For 6 crystals that contain indium, we calculated the refractive index and band gap with LDA, using Quantum ESPRESSO 7.5. The results are given below. All structures used here were relaxed beforehand with PBEsol. No calculation enters the mean atomic mass, which is fixed by the chemical formula.

\begin{tabular}{lrrrr}
\hline
crystal & structure & mean atomic mass (u) & long-wavelength refractive index & band gap (eV) \\
\hline
CsRbLiInCl6 & F-43m & 55.3 & 1.79 & 2.7 \\
ScAl2InN4 & P3m1 & 33.7 & 2.43 & 1.7 \\
ScAlInN3 & P3m1 & 38.1 & 2.87 & 1.6 \\
ScGaInN3 & P3m1 & 45.3 & 3.09 & 1.5 \\
ScGaInN3 & Imm2 & 45.3 & 2.64 & 1.1 \\
YScInN3 & P3m1 & 48.5 & 3.07 & 1.1 \\
\hline
\end{tabular}

The highest refractive index in the set belongs to ScGaInN3 (P3m1), at 3.09, while CsRbLiInCl6 has the lowest refractive index, at 1.79. A larger band gap is, in most cases, accompanied by a lower refractive index. The trend does not hold for ScGaInN3 (P3m1) and ScGaInN3 (Imm2). Although the band gap of ScGaInN3 (P3m1) is larger (1.5 eV compared with 1.1 eV), its refractive index is higher, at 3.09 against 2.64.